Table of films with (001) faces with their computed mean nearest-neighbour distance and surface energy

What you see in the table are the mean nearest-neighbour distance and surface energy of 7 films with (001) faces, calculated with PBEsol using GPAW.

| crystal | crystal structure | film | mean nearest-neighbour distance (Å) | surface energy (J/m²) |
|---|---|---|---|---|
| KClO4(001) | Pnma | 3.6 Å | 1.6807 | 0.113 |
| RbCl(001) | rock salt | 6.5 Å | 3.2203 | 0.113 |
| CdS(001) | rock salt | 8.1 Å | 2.6513 | 0.403 |
| RhGe(001) | P2_13 | 4.8 Å | 2.4655 | 1.286 |
| HfO2(001) | P2_1/c | 5.2 Å | 1.9835 | 1.490 |
| Ti(001) | fcc | 12.2 Å | 2.7948 | 1.793 |
| Ta(001) | bcc | 8.2 Å | 2.7533 | 2.773 |

If you look for a relation between the mean nearest-neighbour distance and the surface energy here, you won't find a clear one.